Calculated band gap and volume per atom of crystals that contain beryllium

The band gap and volume per atom shown here for 11 crystals that contain beryllium come from PBEsol calculations run in the unnamed code. The mean atomic mass is taken from the formula rather than from the calculations.

| crystal | band gap (eV) | mean atomic mass (u) | volume per atom (Å³) |
|---|---|---|---|
| Be2C (antifluorite) | 1.08 | 10 | 6.7 |
| Be3N2 (R3m) | 2.66 | 11 | 6.8 |
| TiBe12 (I4/mmm) | 0.00 | 12 | 8.5 |
| BePd (CsCl type) | 0.00 | 58 | 11.0 |
| Zn7BeO8 (Cm) | 1.08 | 37 | 11.1 |
| Be2Si (Fm-3m) | 0.00 | 15 | 12.1 |
| BeCl (P4/nmm) | 0.00 | 22 | 16.1 |
| BeBr2 (CdCl2 type) | 3.80 | 56 | 20.0 |
| CaBe (CsCl type) | 0.00 | 25 | 21.1 |
| BeBr2 (Ibam) | 5.16 | 56 | 29.1 |
| BaBe (WC type) | 0.00 | 73 | 34.3 |

At 34.3 Å³, the volume per atom of BaBe is the largest volume per atom here. The smallest volume per atom is that of Be2C, at 6.7 Å³. On the whole, a higher mean atomic mass goes along with a larger volume per atom in this table. Not every pair fits. The mean atomic mass of BePd is higher than that of CaBe (58 u against 25 u), and still the volume per atom of BePd is smaller (11.0 Å³ against 21.1 Å³). Zn7BeO8 breaks the pattern too when set against BeCl. Its mean atomic mass is higher (37 u compared with 22 u), but the volume per atom of Zn7BeO8 (11.1 Å³) is smaller than that of BeCl (16.1 Å³).